**Table of density, lattice parameter b and lattice parameter c: crystals of space group I2_12_12_1**

For each of 9 crystals of space group I2_12_12_1, the table lists the density, lattice parameter b and lattice parameter c. These are computed values, obtained with LDA as implemented in GPAW 26.7.0.

| crystal | density (g/cm³) | b (Å) | c (Å) |
|---|---|---|---|
| AlGaAsP | 4.0 | 5.537 | 11.0497 |
| InCuSeS | 5.6 | 5.565 | 11.2103 |
| AlGaSbAs | 4.9 | 5.862 | 11.6684 |
| ZnSiAsP | 4.3 | 5.432 | 10.6238 |
| AlGaBiAs | 6.0 | 5.962 | 11.8076 |
| GaAuTeSe | 7.5 | 6.011 | 11.6618 |
| LiGaSeS | 3.8 | 5.705 | 10.4648 |
| GaCuTeSe | 6.0 | 5.733 | 11.3921 |
| GaAgSeS | 5.5 | 5.796 | 10.7921 |

On the whole, a larger lattice parameter b goes together with a larger lattice parameter c in this table. Compare LiGaSeS with AlGaAsP. The lattice parameter b of LiGaSeS is larger (5.705 Å against 5.537 Å), while its lattice parameter c is smaller (10.4648 Å against 11.0497 Å), contrary to the tendency. The 3 crystals that contain sulfur have a mean lattice parameter c of 10.8224 Å. For the others, the mean is 11.3672 Å. No crystal in the table exceeds the lattice parameter c of AlGaBiAs, which is 11.8076 Å, and none falls below that of LiGaSeS, which is 10.4648 Å.

These calculations say nothing about whether all of the crystals can be made, and several of them exist only on paper.